### Mean nearest-neighbour distance, density and formation energy across a set of crystals of three elements

The unnamed code was used with r2SCAN to calculate mean nearest-neighbour distance, density and formation energy. The calculations cover 9 crystals of three elements. The table below gives the results.

| crystal | mean nearest-neighbour distance (Å) | density (g/cm³) | formation energy (eV/atom) |
|---|---|---|---|
| TaNbMo4 (Cmmm) | 2.746 | 11.14 | -0.15 |
| ZrSiO4 (Cmmm) | 1.848 | 4.93 | -3.07 |
| Sc3GaN4 (C2/c) | 2.199 | 4.95 | -1.65 |
| SrCuSb (P6_3/mmc) | 2.877 | 5.79 | -0.84 |
| Yb2SO (P4/mmm) | 2.602 | 9.23 | -2.58 |
| In2HgTe4 (Aem2) | 2.805 | 6.14 | -0.40 |
| BaRu2O6 (P-31m) | 2.014 | 5.44 | -1.59 |
| LaInAs (I4_1md) | 2.908 | 6.52 | -0.89 |
| SnSeS (P4/mbm) | 2.510 | 5.25 | -0.20 |

The mean nearest-neighbour distance and the density mostly rise together. Where the mean nearest-neighbour distance is larger, the density is usually higher too. SrCuSb and Yb2SO are an example of an exception. Although the mean nearest-neighbour distance of SrCuSb is larger, at 2.877 Å against 2.602 Å, its density is lower, at 5.79 g/cm³ against 9.23 g/cm³. A further exception concerns LaInAs and TaNbMo4. Of the two, LaInAs has the larger mean nearest-neighbour distance: 2.908 Å compared with 2.746 Å. Yet the density of LaInAs is lower than that of TaNbMo4: 6.52 g/cm³ compared with 11.14 g/cm³. Of all crystals in the table, LaInAs has the largest mean nearest-neighbour distance, with 2.908 Å. ZrSiO4 has the smallest, with 1.848 Å.